### Project table of crystals of three elements with formation energy and band gap

For this entry we calculated the formation energy and band gap of 10 crystals of three elements, using r2SCAN+D3(BJ) as implemented in VASP. The mean atomic mass is not a calculated result. It follows directly from the formula.

| crystal | formation energy (eV/atom) | band gap (eV) | mean atomic mass (u) |
|---|---|---|---|
| ScB7N8 (P-6m2) | -0.40 | 0.00 | 14.5 |
| B2AsN (Amm2) | 0.06 | 0.57 | 27.6 |
| TiMoS4 (P-6m2) | -1.22 | 0.00 | 45.3 |
| Pd3P2S8 (P-3m1) | -0.45 | 1.69 | 49.1 |
| InCuCl4 (C2/m) | -1.09 | 0.91 | 53.4 |
| W2SeS3 (P2/m) | -0.89 | 1.05 | 90.5 |
| Ga4Te3Se (P3m1) | -0.46 | 0.73 | 92.6 |
| SnTeS (P3m1) | -0.26 | 0.00 | 92.8 |
| TaWSe4 (P-3m1) | -0.75 | 0.00 | 113.4 |
| Pt4Se7S (Pm) | -0.45 | 0.00 | 113.8 |

Knowing the band gap of a crystal here does not tell you much about its mean atomic mass.